# Calculated Young's modulus, elastic constant C33 and maximum zone-centre phonon frequency without LO shift of crystals of space group R-3m

The entries in the table are the Young's modulus, elastic constant C33 and maximum zone-centre phonon frequency without LO shift of 13 crystals of space group R-3m, computed with SevenNet-l3i5 in SevenNet 0.13.0.

```
crystal     Young's modulus (GPa)  C33 (GPa)  max. phonon at Γ, no LO shift (cm⁻¹)
MnNiTe2                     78.06     110.43                                 209.4
Ge2SeS                      79.54      77.52                                 213.0
Mn2ZnNi4Si                  97.96     251.75                                 284.8
NiIrSi4                     42.59     212.49                                 294.8
MgMn2Ni4Si                  89.05     169.52                                 296.4
SrHfP2                     110.07     124.80                                 303.5
GaPd3BiS2                   45.19      54.71                                 306.6
Co2Ni2Pd                   212.55     360.30                                 322.3
FePdSi4                     50.08     179.12                                 408.0
ScAgF4                      40.65      92.17                                 456.4
Zr4NbN5                    297.88     360.25                                 470.0
YInN2                      197.70     284.34                                 545.9
ZrW3C4                     172.03     384.51                                 597.5
```

The Young's modulus and the elastic constant C33 go roughly hand in hand: a higher Young's modulus usually comes with a higher elastic constant C33. The trend does not hold for Ge2SeS and NiIrSi4. With 79.54 GPa, Ge2SeS has the higher Young's modulus (against 42.59 GPa for NiIrSi4), but its elastic constant C33 is lower: 77.52 GPa against 212.49 GPa. The elastic constant C33 ranges from 54.71 GPa for GaPd3BiS2 to 384.51 GPa for ZrW3C4.

Not all of these crystals are necessarily possible to make, and calculations like these do not settle the matter. Some of them exist only on paper.